The table below lists the outward shift of the neighbours and gap between filled and empty levels of 8 sulfur vacancies, all calculated with PBEsol in GPAW 26.7.0.

| crystal | crystal structure | defect | mean outward shift of neighbours (Å) | gap between filled and empty levels (eV) |
|---|---|---|---|---|
| AlCuS2 | I-42d | S vacancy, cell of 31 atoms | 0.063 | 1.8 |
| Zn3SeS2 | P3m1 | S vacancy (site 1 of 4), cell of 35 atoms | −0.245 | 1.5 |
| Cd2SeS | P-4m2 | S vacancy, +3% biaxial strain in the (001) plane, cell of 31 atoms | −0.219 | 1.3 |
| W2MoSe2S4 | – | S vacancy (site 2 of 4), sheet, cell of 26 atoms | −0.028 | 1.2 |
| AgGaS2 | I-42d | S vacancy, cell of 31 atoms | −0.636 | 1.0 |
| Hf2Sn2SeS7 | Cm | S vacancy (site 3 of 5), cell of 23 atoms | 0.160 | 0.4 |
| MnCd4S5 | R3m | S vacancy (site 1 of 5), cell of 29 atoms | −0.421 | 0.3 |
| ZrSnS4 | Imma | S vacancy (next to 1 Sn and 2 Zr), cell of 23 atoms | 0.195 | 0.0 |

The outward shifts of the neighbours scatter without a clear trend when we order the crystals by gap between filled and empty levels. The outward shift of the neighbours ranges from −0.636 Å for the S vacancy in AgGaS2 up to 0.195 Å for the S vacancy in ZrSnS4.